Results for films with (11-20) faces: ionisation energy, electron affinity and minimum direct gap

The table gives ionisation energy, electron affinity and minimum direct gap for 16 films with (11-20) faces, calculated with HSE06@PBE in GPAW. Before these calculations, each structure was relaxed using PBE.

```
crystal              crystal structure                     film  ionisation energy (eV)  electron affinity (eV)  minimum direct gap (eV)
NaInF4(11-20)                     R-3m                    3.9 Å                  10.239                     3.3                    7.116
LiTaO3(11-20)                      R-3                   10.5 Å                   8.248                     2.4                    5.980
CsMgCl3(11-20)                P6_3/mmc                    7.4 Å                   7.796                     1.8                    6.017
BN(11-20)                     wurtzite                   12.8 Å                   7.551                     2.1                    5.776
CsNaCl2(11-20)                    R-3m                    8.9 Å                   6.897                     1.2                    5.694
Cd2SeS(11-20)                     P3m1                    4.3 Å                   6.668                     3.6                    3.063
MgGeN2(11-20)                     P3m1                    4.9 Å                   6.083                     4.2                    1.852
Cd3Hg3Te2S4(11-20)                   –    7 Å, S at the surface                   6.034                     4.9                    1.113
GaAlP2(11-20)                      R3m                    9.7 Å                   5.981                     4.3                    2.237
Cd3Hg3Te2Se4(11-20)                  –   7 Å, Se at the surface                   5.896                     4.6                    1.317
GaAs(11-20)                   wurtzite                    4.1 Å                   5.894                     3.4                    2.445
Al5In2N7(11-20)                      –  11 Å, In at the surface                   5.883                     3.7                    2.341
Cd3Te2Se(11-20)                   P3m1                    6.9 Å                   5.878                     3.8                    2.075
BeTe(11-20)                   wurtzite                   12.0 Å                   5.724                     2.7                    2.982
AlGa2As3(11-20)                   P3m1                    8.1 Å                   5.495                     3.8                    1.942
GaAlSb2(11-20)                     R3m                    8.8 Å                   4.961                     3.7                    1.524
```

The tendency is for the minimum direct gap to be larger in crystals whose ionisation energy is higher. One exception: MgGeN2(11-20) has a higher ionisation energy than BeTe(11-20), 6.083 eV against 5.724 eV, but a smaller minimum direct gap, 1.852 eV against 2.982 eV. Taking the 4 crystals that contain aluminium, the ionisation energy averages 5.580 eV, against 6.909 eV for the remainder. At the top of the range in ionisation energy stands NaInF4(11-20), with 10.239 eV. At the bottom stands GaAlSb2(11-20), with 4.961 eV.